Computed mean nearest-neighbour distance and surface energy of films that contain tantalum

All values in the table come from MACE-MPA-0 calculations in MACE, and they cover the mean nearest-neighbour distance and surface energy of 12 films that contain tantalum.

```
crystal	crystal structure	film	mean nearest-neighbour distance (Å)	surface energy (J/m²)
TaW2(001)	Fmmm	13.5 Å	2.768	3.4
TiTaAl6(010)	C2/m	5.7 Å	2.684	1.9
HfTa2Si6(001)	C222	19.9 Å	2.596	1.9
Ta2CrSi6(001)	C222	19.4 Å	2.527	1.9
TaNbCS(010)	Imm2	6.3 Å	2.237	1.5
HfTaC2(11-20)	R-3m	9.6 Å	2.170	3.0
Ta2NbC3(001)	Cmcm	6.7 Å	2.167	1.9
TaNbN(11-20)	P3m1	7.8 Å	2.090	2.3
LaTaO4(010)	Cmc2_1	22.5 Å	2.037	0.7
TaSi3Ge2C2(11-20)	P3m1	8.4 Å	2.028	0.9
LuTaO4(010)	C2/c	5.4 Å	1.922	1.2
Li2TaNbO6(010)	Amm2	9.8 Å	1.914	0.3
```

On the whole, the surface energy rises with the mean nearest-neighbour distance in this table. Against this, TiTaAl6(010) has a larger mean nearest-neighbour distance than HfTaC2(11-20) (2.684 Å against 2.170 Å), while its surface energy is lower: 1.9 J/m² against 3.0 J/m². Of all the crystals here, TaW2(001) has the largest mean nearest-neighbour distance (2.768 Å) and Li2TaNbO6(010) the smallest (1.914 Å).